# Maximum gap near the Fermi level and maximum shift of a host atom of point defects in crystals that contain silicon

The table below covers 12 point defects in crystals that contain silicon and gives the maximum gap near the Fermi level and maximum shift of a host atom of each. PBE calculations in GPAW supply every value.

<table>
<tr><th>crystal</th><th>crystal structure</th><th>defect</th><th>max. gap near the Fermi level (eV)</th><th>max. shift of a host atom (Å)</th></tr>
<tr><td>Zn4SiSnO8</td><td>F-43m</td><td>H interstitial, cell of 29 atoms</td><td>1.156</td><td>0.42</td></tr>
<tr><td>SiC</td><td>Imm2</td><td>C-on-Si antisite, +2.25% biaxial strain in the (110) plane, cell of 32 atoms</td><td>1.232</td><td>0.22</td></tr>
<tr><td>Si3Ge3N8</td><td>R-3m</td><td>Ge-on-Si antisite (6-fold site), cell of 28 atoms</td><td>1.714</td><td>0.07</td></tr>
<tr><td>Si3Ge5</td><td>P3m1</td><td>Li interstitial, cell of 33 atoms</td><td>0.214</td><td>0.05</td></tr>
<tr><td>ZrHfSi2O8</td><td>I-4</td><td>Hf-on-Si antisite (site 1 of 2), cell of 24 atoms</td><td>4.314</td><td>0.28</td></tr>
<tr><td>Si2Ge</td><td>Cm</td><td>Li interstitial, cell of 37 atoms</td><td>0.338</td><td>0.08</td></tr>
<tr><td>SiO2</td><td>P4_12_12</td><td>O vacancy, cell of 23 atoms</td><td>5.537</td><td>0.93</td></tr>
<tr><td>Si11Sn</td><td>Cm</td><td>Si vacancy (site 11 of 11), cell of 35 atoms</td><td>0.285</td><td>2.09</td></tr>
<tr><td>SiGe2</td><td>P3m1</td><td>Ge-on-Si antisite (site 1 of 2), cell of 24 atoms</td><td>0.321</td><td>0.05</td></tr>
<tr><td>SiGe</td><td>Pmma</td><td>Si-on-Ge antisite, cell of 32 atoms</td><td>0.329</td><td>0.04</td></tr>
<tr><td>Si3Ge7</td><td>R3m</td><td>Ge-on-Si antisite (site 3 of 3), cell of 40 atoms</td><td>0.310</td><td>0.05</td></tr>
<tr><td>SiGe5N8</td><td>I-4</td><td>N interstitial, cell of 29 atoms</td><td>0.227</td><td>0.46</td></tr>
</table>

The table's largest maximum shift of a host atom belongs to the Si vacancy in Si11Sn (2.09 Å), its smallest to the Si-on-Ge antisite in SiGe (0.04 Å). We see no clear link between the maximum gap near the Fermi level and the maximum shift of a host atom across this table. Averaged over the 7 crystals that contain germanium, the maximum shift of a host atom comes to 0.11 Å. The other crystals give a mean of 0.79 Å.